## Crystals of space group Immm: calculated maximum zone-centre phonon frequency without LO shift and shear modulus

For 11 crystals of space group Immm, the maximum zone-centre phonon frequency without LO shift and shear modulus were calculated with MACE-MPA-0 in MACE. The results are given in the following table.

| crystal | max. phonon at Γ, no LO shift (cm⁻¹) | shear modulus (GPa) |
|---|---|---|
| ReB4 | 706 | 189 |
| Ta3WSi8 | 368 | 138 |
| TiSi2SnO8 | 843 | 135 |
| Sc2GaN3 | 572 | 114 |
| Co4Rh | 217 | 106 |
| Nb2PtSi2 | 437 | 99 |
| Co4Pd | 229 | 91 |
| YIn2N3 | 455 | 88 |
| Pd3Pt2 | 184 | 57 |
| Ni2Au | 219 | 51 |
| Ba3LaBi2 | 84 | 14 |

Of the crystals in the table, ReB4 has the highest shear modulus, at 189 GPa, and Ba3LaBi2 has the lowest, at 14 GPa. A tendency is apparent: where the maximum zone-centre phonon frequency without LO shift is higher, the shear modulus is usually higher as well. The tendency is not followed by YIn2N3 and Co4Rh. Here YIn2N3 has the higher maximum zone-centre phonon frequency without LO shift, 455 cm⁻¹ compared with 217 cm⁻¹, while its shear modulus of 88 GPa is lower than the value of 106 GPa for Co4Rh. A further exception concerns Sc2GaN3 and Ta3WSi8: Sc2GaN3 has the higher maximum zone-centre phonon frequency without LO shift (572 cm⁻¹ against 368 cm⁻¹), yet its shear modulus (114 GPa) is lower than that of Ta3WSi8 (138 GPa).